How films with (10-11) faces compare in electron affinity and band gap

The electron affinity and band gap of 14 films with (10-11) faces fill the table below. None of these numbers is measured. GPAW computes them all with HSE06@PBE. A prior relaxation with PBEsol fixes the crystal structures used here.

| crystal | crystal structure | film | electron affinity (eV) | band gap (eV) |
|---|---|---|---|---|
| GaInO3(10-11) | R-3 | 8.6 Å | 5.0 | 2.75 |
| Ga2O3(10-11) | R-3c | 4.1 Å | 4.4 | 3.99 |
| SrSb2O6(10-11) | P-31m | 14.0 Å | 4.2 | 3.95 |
| AlGaO3(10-11) | R-3 | 12.1 Å | 3.9 | 4.54 |
| CaCd2Sb2(10-11) | P-3m1 | 14.2 Å | 3.6 | 1.03 |
| Si(10-11) | P6_3/mmc | 10.3 Å, H-capped | 3.5 | 1.52 |
| Al2O3(10-11) | R-3c | 7.9 Å | 3.1 | 5.59 |
| SrCd2As2(10-11) | P-3m1 | 3.4 Å | 2.9 | 1.38 |
| Y2TeO6(10-11) | R-3 | 4.9 Å | 2.4 | 4.68 |
| Li2SnN2(10-11) | P-3m1 | 7.5 Å | 1.9 | 1.95 |
| NaNbO3(10-11) | R-3 | 17.7 Å | 1.9 | 5.82 |
| Li2ZrN2(10-11) | P-3m1 | 10.0 Å | 1.8 | 2.43 |
| La2O3(10-11) | P-3m1 | 8.9 Å | 0.9 | 2.49 |
| C(10-11) | R-3 | 13.4 Å, H-capped | 0.8 | 3.68 |

No crystal here has an electron affinity above that of GaInO3(10-11), 5.0 eV, and none falls below that of C(10-11), 0.8 eV. The electron affinity and the band gap show no clear relation in this table.